## Crystals that contain silver: computed maximum atomic spin moment, mean nearest-neighbour distance and degree of spin polarisation near the Fermi level

This table lists the maximum atomic spin moment, mean nearest-neighbour distance and degree of spin polarisation near the Fermi level of 8 crystals that contain silver. All values were calculated with PBE in VASP.

| crystal | max. spin moment of an atom (μB) | mean nearest-neighbour distance (Å) | degree of spin polarisation (%) |
|---|---|---|---|
| MnCdNiAg (P4mm) | 3.839 | 2.73 | 28 |
| SmGa3Ag (I-4m2) | 5.449 | 2.71 | 81 |
| Ni3Ag (Fm-3m) | 0.592 | 2.54 | 74 |
| Co2NiAg (P4mm) | 1.705 | 2.49 | 66 |
| CoAg (Cmmm) | 1.805 | 2.66 | 73 |
| Ga2Co3Ag3 (Pmmm) | 1.606 | 2.60 | 51 |
| Nb3CoAgMo3 (R3) | 0.966 | 2.55 | 10 |
| Nb2Ni3Ag (R-3m) | 0.393 | 2.59 | 8 |

Of all crystals here, MnCdNiAg has the largest mean nearest-neighbour distance: 2.73 Å. Co2NiAg has the smallest mean nearest-neighbour distance: 2.49 Å. Compare the maximum atomic spin moment with the mean nearest-neighbour distance. On the whole, a larger maximum atomic spin moment comes with a larger mean nearest-neighbour distance. Compare Co2NiAg with Nb2Ni3Ag. The maximum atomic spin moment is 1.705 μB for Co2NiAg and 0.393 μB for Nb2Ni3Ag. By the tendency, you would expect the opposite of what we find: the mean nearest-neighbour distance of Co2NiAg is smaller, 2.49 Å against 2.59 Å.